### Table: distance to the site's neighbours, change in volume per atom and maximum atomic spin moment of lead-doped crystals

Calculations with r2SCAN in the unnamed code gave the distance to the site's neighbours, change in volume per atom and maximum atomic spin moment listed here. The table holds 8 lead-doped crystals.

| crystal | crystal structure | defect | mean distance to neighbours (Å) | change in volume (%) | max. spin moment of an atom (μB) |
|---|---|---|---|---|---|
| MnPt3 | Cu3Au type | Pb-doped, cell of 32 atoms | 2.85 | 2.0 | 4.19 |
| Al2CoAg | P4/mmm | Pb-doped, cell of 32 atoms | 2.66 | 3.2 | 0.82 |
| GaAgO2 | R-3m | Pb-doped, cell of 28 atoms | 2.32 | 2.3 | 0.09 |
| TaNO | C2/m | Pb-doped, cell of 48 atoms | 2.27 | 1.7 | 0.60 |
| AlGa2N3 | P6_3mc | Pb-doped, cell of 36 atoms | 2.26 | 3.3 | 0.21 |
| CaAl2O4 | P2_1/m | Pb-doped, cell of 28 atoms | 2.25 | 7.2 | 0.21 |
| LaGaO3 | R-3c | Pb-doped, cell of 40 atoms | 2.24 | 4.7 | 0.21 |
| ScVO4 | I4_1/a | Pb-doped, cell of 24 atoms | 2.06 | 4.9 | 0.22 |

As a rule, a larger change in volume per atom comes with a smaller distance to the site's neighbours. The rule is not strict. Pb-doped Al2CoAg and Pb-doped TaNO are one exception. The change in volume per atom of Pb-doped Al2CoAg is larger (3.2 % against 1.7 %). But its distance to the site's neighbours is larger (2.66 Å against 2.27 Å). Pb-doped CaAl2O4 has the largest change in volume per atom, at 7.2 %. Pb-doped TaNO has the smallest, at 1.7 %.